### Calculated mean nearest-neighbour distance and formation energy of crystals that contain titanium

For 6 crystals that contain titanium, the mean nearest-neighbour distance and formation energy given below were calculated with PW91 in VASP 6.6.1.

```
crystal    structure  mean nearest-neighbour distance (Å)  formation energy (eV/atom)
TiAg           P-3m1                                 2.84                        0.04
TiCo       CsCl type                                 2.58                       -0.41
TiAl8Co4      I4/mmm                                 2.50                       -0.48
TiRu       CsCl type                                 2.67                       -0.76
ZrHfTi2N4       Cmmm                                 2.21                       -1.74
TiN        rock salt                                 2.12                       -1.77
```

Crystals with a higher formation energy tend to have a larger mean nearest-neighbour distance as well. One departure from this trend concerns TiCo and TiRu. Although the formation energy of TiCo is higher (-0.41 eV/atom versus -0.76 eV/atom), its mean nearest-neighbour distance is smaller (2.58 Å versus 2.67 Å).